What follows are the calculated basal-plane product of resistivity and mean free path and maximum zone-centre phonon frequency without LO shift of 8 crystals that contain vanadium. The method was PBEsol, and the program was Quantum ESPRESSO.

<table>
<tr><th>crystal</th><th>structure</th><th>basal-plane product of resistivity and mean free path (×10⁻¹⁶ Ω m²)</th><th>max. phonon at Γ, no LO shift (cm⁻¹)</th></tr>
<tr><td>TiVAs</td><td>P4/nmm</td><td>17.682</td><td>319</td></tr>
<tr><td>VSiGe</td><td>I4mm</td><td>11.287</td><td>336</td></tr>
<tr><td>TiVC2</td><td>P4/mmm</td><td>10.155</td><td>694</td></tr>
<tr><td>VMoC2</td><td>R-3m</td><td>6.013</td><td>715</td></tr>
<tr><td>HfVB2</td><td>P4/mmm</td><td>9.373</td><td>733</td></tr>
<tr><td>TaVN</td><td>P3m1</td><td>10.518</td><td>589</td></tr>
<tr><td>TiVC</td><td>P4/nmm</td><td>8.655</td><td>670</td></tr>
<tr><td>NbVMo</td><td>I4mm</td><td>5.587</td><td>260</td></tr>
</table>

The maximum zone-centre phonon frequency without LO shift is highest for HfVB2 (733 cm⁻¹) and lowest for NbVMo (260 cm⁻¹). Knowing the basal-plane product of resistivity and mean free path of a crystal here says little about its maximum zone-centre phonon frequency without LO shift.